# Calculated values of mean nearest-neighbour distance and band gap for sheets that contain tellurium

The following table collects the calculated mean nearest-neighbour distance and band gap of 13 sheets that contain tellurium. The calculations were carried out in tblite 0.8.0 at the GFN1-xTB level.

```
crystal      mean nearest-neighbour distance (Å)  band gap (eV)
W3TeSe3S2                                  2.482            2.0
W3TeSe2S3                                  2.470            2.0
W3TeSe5                                    2.540            2.0
W3TeSeS4                                   2.457            2.0
Mo3TeSe5                                   2.575            1.4
Mo3TeS5                                    2.482            1.3
Pt3TeSe2S3                                 2.484            1.2
Pt6TeSe10S                                 2.516            1.0
Pt3TeSe5                                   2.552            1.0
Zr2W2TeSeS6                                2.495            0.2
Nb3TeSe2S3                                 2.484            0.0
Nb3TeS5                                    2.465            0.0
NbMo2TeSeS4                                2.472            0.0
```

For the crystals in the table, the band gap does not follow the mean nearest-neighbour distance in any evident way. Although the mean nearest-neighbour distance of W3TeSe2S3 (2.470 Å) is close to that of NbMo2TeSeS4 (2.472 Å), their band gap differs markedly: 2.0 eV against 0.0 eV.